Using VASP and LAK, the change in volume per atom, density of states near the Fermi level and distance to the site's neighbours were calculated for 13 point defects in crystals that contain nickel. The results are tabulated below.

| crystal | crystal structure | defect | change in volume (%) | DOS within 0.4 eV of the Fermi level (states/eV per atom) | mean distance to neighbours (Å) |
|---|---|---|---|---|---|
| CoNiSi4 | Pmmn | Mn-doped, cell of 24 atoms | 0.91 | 0.28 | 2.321 |
| Co3NiSi8 | Pm-3m | 12.5% As | 2.69 | 0.24 | 2.360 |
| CoNi3Si8 | Pmmm | Cu-doped, cell of 24 atoms | 1.65 | 0.22 | 2.390 |
| Ni3Sn2Sb2 | C2/m | 25% Si, −1% biaxial strain in the (001) plane | -2.86 | 0.36 | 2.466 |
| NiSi | P2_13 | 25% Ge | 4.07 | 0.36 | 2.469 |
| NiPt4Si5 | P3m1 | 20% Al | 0.36 | 0.34 | 2.521 |
| FeNiAs4 | R-3m | Ru-doped, cell of 24 atoms | 1.48 | 0.51 | 2.577 |
| Al6NiRu | P-6m2 | Mn-doped, cell of 32 atoms | -0.87 | 0.28 | 2.592 |
| NiSi2 | fluorite | 12.5% Bi | 13.33 | 0.34 | 2.606 |
| Ta2Ni | I4/mcm | 25% Co | -0.13 | 0.82 | 2.607 |
| TiAl3NiPt | Amm2 | 25% Mg | 0.26 | 0.48 | 2.759 |
| FeNiPdPt | Pmmm | 25% Ge | 1.85 | 0.68 | 2.766 |
| AlNiCuAg | F-43m | Pb-doped, cell of 32 atoms | 3.28 | 0.41 | 2.782 |

In this set of crystals, the change in volume per atom shows no clear dependence on the density of states near the Fermi level. The largest change in volume per atom in the table belongs to NiSi2 with 12.5% Bi (13.33 %), and the smallest to Ni3Sn2Sb2 with 25% Si (-2.86 %).